# Calculated substitution energy, distance to the site's neighbours and change in volume per atom for point defects in crystals that contain mercury

Listed below are 9 point defects in crystals that contain mercury. Their substitution energy, distance to the site's neighbours and change in volume per atom were calculated in the unnamed code with r2SCAN.

| crystal | crystal structure | defect | substitution energy (eV) | mean distance to neighbours (Å) | change in volume (%) |
|---|---|---|---|---|---|
| CdHgS2 | Pna2_1 | Se-doped, cell of 32 atoms | 0.1 | 2.6501 | 0.8 |
| Hg4TeSe3 | P3m1 | Bi-doped, cell of 32 atoms | 0.8 | 2.9751 | 2.1 |
| CdHg4Te5 | I-4m2 | Bi-doped, cell of 30 atoms | 1.2 | 3.0482 | 2.8 |
| Ag2HgSiSe2S2 | C2 | Sb-doped, cell of 32 atoms | 1.5 | 2.5644 | 0.9 |
| Cd5HgO6 | C2/m | Au-doped, cell of 36 atoms | 3.3 | 2.2891 | 1.7 |
| CdHgTeSe | R3m | Cl-doped, cell of 28 atoms | 0.3 | 2.9732 | 2.0 |
| KHgAs | P6_3/mmc | In-doped, cell of 24 atoms | 0.2 | 2.6368 | 1.1 |
| ZnHg2Te3 | C2 | Ag-doped, cell of 24 atoms | 0.6 | 2.7212 | −3.1 |
| Ac4LiHgGe2 | R-3m | Mg-doped, cell of 32 atoms | 1.2 | 3.4379 | 0.0 |

Of all entries, Mg-doped Ac4LiHgGe2 has the largest distance to the site's neighbours and Au-doped Cd5HgO6 the smallest distance to the site's neighbours, with 3.4379 Å and 2.2891 Å. Here, knowing change in volume per atom says little about distance to the site's neighbours. All defects are neutral. Energies assume exchange of atoms with the pure elements.